### Crystals of space group Pnnm: bulk modulus, lattice parameter a and longitudinal speed of sound

We run VASP with PBE on 12 crystals of space group Pnnm and report their calculated bulk modulus, lattice parameter a and longitudinal speed of sound in the table.

| crystal | bulk modulus (GPa) | a (Å) | longitudinal speed of sound (km/s) |
|---|---|---|---|
| FeP2 | 181.18 | 4.96 | 8.681 |
| RuP2 | 189.34 | 5.14 | 7.813 |
| OsP2 | 212.07 | 5.13 | 6.719 |
| FeAs2 | 141.04 | 5.31 | 6.244 |
| RuAs2 | 151.06 | 5.49 | 6.014 |
| OsAs2 | 167.21 | 5.48 | 5.493 |
| RuSb2 | 116.78 | 6.02 | 5.025 |
| CaCl2 | 22.45 | 6.40 | 4.266 |
| SrCl2 | 12.37 | 6.72 | 2.990 |
| InS | 17.62 | 4.88 | 2.827 |
| InSe | 17.51 | 4.94 | 2.536 |
| InTe | 17.52 | 5.06 | 2.389 |

The table places OsP2 at the top in bulk modulus, with 212.07 GPa, and SrCl2 at the bottom, with 12.37 GPa. Where the longitudinal speed of sound is higher, the bulk modulus is usually higher too. FeP2 and OsP2 run against this tendency: FeP2 has the higher longitudinal speed of sound of the two (8.681 km/s against 6.719 km/s), yet its bulk modulus, 181.18 GPa, is lower than that of OsP2, 212.07 GPa. The comparison of FeAs2 with OsAs2 gives a further exception. With 6.244 km/s against 5.493 km/s, FeAs2 has the higher longitudinal speed of sound, while its bulk modulus of 141.04 GPa is lower than the 167.21 GPa of OsAs2. In InS 17.62 GPa, InSe 17.51 GPa, InTe 17.52 GPa, the bulk modulus changes direction along the group. The mean bulk modulus reaches 194.20 GPa among the 3 crystals that contain phosphorus and 73.73 GPa among the rest.